For this table I ran VASP with PBEsol on 7 point defects in crystals that contain molybdenum and took their distance to the site's neighbours, maximum atomic spin moment and maximum gap near the Fermi level from the output.

| crystal | crystal structure | defect | mean distance to neighbours (Å) | max. spin moment of an atom (μB) | max. gap near the Fermi level (eV) |
|---|---|---|---|---|---|
| W3MoO12 | P4 | 4.17% N | 1.81 | 0.4 | 0.214 |
| WMoO6 | Cmm2 | 4.17% N | 1.92 | 0.4 | 0.807 |
| MoO3 | – | 12.5% Ta, sheet | 1.94 | 0.5 | 1.299 |
| MoPO5 | P4/n | 10% N | 1.67 | 0.8 | 1.398 |
| MoS2 | – | 4.17% Sb, sheet | 2.78 | 0.1 | 1.504 |
| ScTlMo2O8 | P-3m1 | 4.17% P | 2.30 | 0.3 | 1.768 |
| CaMoO4 | I4_1/a | Sc-doped, cell of 48 atoms | 2.26 | 0.3 | 3.078 |

I see a general trend: a larger maximum atomic spin moment usually comes with a smaller distance to the site's neighbours. MoO3 with 12.5% Ta and W3MoO12 with 4.17% N don't fit the trend. Although MoO3 with 12.5% Ta has the larger maximum atomic spin moment (0.5 μB versus 0.4 μB), its distance to the site's neighbours is larger: 1.94 Å against 1.81 Å. The spread in maximum atomic spin moment is set by MoPO5 with 10% N, at 0.8 μB, and MoS2 with 4.17% Sb, at 0.1 μB.